### Comparing films with (110) faces by surface energy and mean nearest-neighbour distance

Below you will find 9 films with (110) faces. Their surface energy and mean nearest-neighbour distance were calculated with PBEsol, and VASP was the program used.

| crystal | crystal structure | film | surface energy (J/m²) | mean nearest-neighbour distance (Å) |
|---|---|---|---|---|
| BaHg(110) | CsCl type | 17.3 Å | 0.498 | 3.4569 |
| TaTe4(110) | P4/mcc | 9.2 Å | 0.234 | 2.8352 |
| EuS(110) | rock salt | 4.0 Å | 0.937 | 2.7153 |
| TaRe2(110) | I4/mmm | 6.7 Å | 3.034 | 2.6296 |
| Li2S(110) | antifluorite | 16.0 Å | 0.575 | 2.4180 |
| AlInP2(110) | I-42d | 8.0 Å | 0.825 | 2.3877 |
| YN(110) | rock salt | 3.4 Å | 1.768 | 2.1448 |
| ZnCuO2(110) | Pmma | 7.8 Å | 0.110 | 1.9108 |
| SiGeO4(110) | I4_1md | 8.6 Å | 1.129 | 1.7692 |

In this set of crystals, the mean nearest-neighbour distance does not tell us much about the surface energy. The two show no clear connection.